This section turns to 13 crystals of space group I-4m2, whose band gaps were computed with LAK as implemented in VASP and are listed in the table that follows. The crystal structures used in these calculations had previously been relaxed with LDA. It should be kept in mind that the mean atomic mass is determined by the formula and is not an outcome of the calculations.

```
crystal     band gap (eV)  mean atomic mass (u)
LiLaP2O7            0.275                    29
Al2InSb2As          1.124                    81
LaGa3Au             0.000                   109
TaNbB2O8            3.668                    35
LuTaSi2O8           4.250                    45
ScTaSi2O8           4.507                    34
LiLaBi2O7           0.000                    61
YTaSi2O8            4.236                    38
GaIn2As3            0.885                    87
TaAlSi2O8           4.770                    33
LaGa3Cu             0.000                    82
LiLaNb2O7           2.273                    40
LiLaSb2O7           1.134                    46
```

Looking across the table, the band gap is mostly smaller where the mean atomic mass is higher, even if this does not hold for every pair of crystals. An exception can be seen in LuTaSi2O8 compared with LiLaP2O7, since LuTaSi2O8 has a higher mean atomic mass (45 u as opposed to 29 u) but a larger band gap (4.250 eV as opposed to 0.275 eV).